**Point defects in crystals that contain oxygen compared by maximum atomic spin moment and maximum gap near the Fermi level**

The values in the following table, the maximum atomic spin moment and maximum gap near the Fermi level of 11 point defects in crystals that contain oxygen, were obtained from optB88-vdW calculations in SIESTA. The crystal structures had been relaxed beforehand with a different method, PBE.

```
crystal,crystal structure,defect,max. spin moment of an atom (μB),max. gap near the Fermi level (eV)
LiTaO3,R3c,"Li vacancy, cell of 39 atoms",0.1,3.4
MgGaInO4,R3m,"Li-doped, cell of 28 atoms",0.2,1.8
KIO4,I4_1/a,"S-doped, cell of 24 atoms",0.2,2.4
CaSnB2O6,R-3,"Sb-doped, cell of 40 atoms",0.2,2.0
Al2O3,R-3c,"Pb-doped, cell of 40 atoms",0.3,3.0
LuYTa2O8,P2,"Lu interstitial, cell of 25 atoms",0.3,2.0
MgZn3O4,R3m,"Zn vacancy (site 3 of 3), cell of 31 atoms",0.4,1.3
MgZnGeO4,C2/m,12.5% N,0.5,1.6
PbTiO3,P4mm,"N-doped, cell of 30 atoms",0.6,1.4
CaMnO3,Pnma,4.17% N,2.7,0.3
Li2MgMn3O8,R-3m,"Mn-on-Li antisite, cell of 28 atoms",4.2,0.3
```

The maximum atomic spin moment and the maximum gap near the Fermi level largely run against each other: a larger maximum atomic spin moment usually comes with a smaller maximum gap near the Fermi level. Not every pair fits, however. Compared with Li-doped MgGaInO4, Pb-doped Al2O3 has the larger maximum atomic spin moment, 0.3 μB against 0.2 μB, and still its maximum gap near the Fermi level of 3.0 eV is larger than the 1.8 eV of Li-doped MgGaInO4.